For 13 oxygen vacancies in crystals that contain oxygen, we calculated the maximum gap near the Fermi level and defect formation energy with r2SCAN+D3(BJ)-ATM, using the unnamed code. The results are collected in the table.

\begin{tabular}{lrrrr}
\hline
crystal & crystal structure & defect & max. gap near the Fermi level (eV) & defect formation energy (eV) \\
\hline
Al3GaO6 & Cm & O vacancy (site 5 of 6), cell of 39 atoms & 3.138 & 7.1 \\
GeO2 & P3\_221 & O vacancy, cell of 26 atoms & 4.179 & 3.4 \\
BaO & NiAs type & O vacancy, cell of 35 atoms & 2.552 & 0.6 \\
La2LuScO6 & Pm & O vacancy (site 4 of 6), cell of 29 atoms & 2.948 & 6.8 \\
Ba3Ti2SnO9 & Cmm2 & O vacancy (next to 1 Sn and 1 Ti), cell of 29 atoms & 1.881 & 4.6 \\
ZrO2 & P2\_1/c & O vacancy (3-fold site), cell of 23 atoms & 3.105 & 6.6 \\
SnSiO4 & C222\_1 & O vacancy (site 2 of 2), cell of 23 atoms & 3.652 & 3.7 \\
Cd2SnO4 & Pbam & O vacancy (5-fold site), cell of 27 atoms & 0.345 & 4.0 \\
AlInO3 & R3c & O vacancy, cell of 39 atoms & 2.105 & 5.4 \\
GeSn3O8 & C2/m & O vacancy (site 1 of 3), cell of 35 atoms & 1.643 & 4.7 \\
CdO & P4\_2/mnm & O vacancy, cell of 31 atoms & 1.281 & 2.7 \\
AlGa2InO6 & R3 & O vacancy (site 1 of 2), cell of 39 atoms & 2.635 & 4.6 \\
Na3ClO & Pm-3m & O vacancy, cell of 39 atoms & 1.524 & 5.6 \\
\hline
\end{tabular}

In this table, the maximum gap near the Fermi level and the defect formation energy show no clear relation. With 4.179 eV, the maximum gap near the Fermi level of the O vacancy in GeO2 is the largest in this table. The maximum gap near the Fermi level of the O vacancy in Cd2SnO4, 0.345 eV, is the smallest.

The defects are neutral, and their energies are given for atoms exchanged with the pure elements.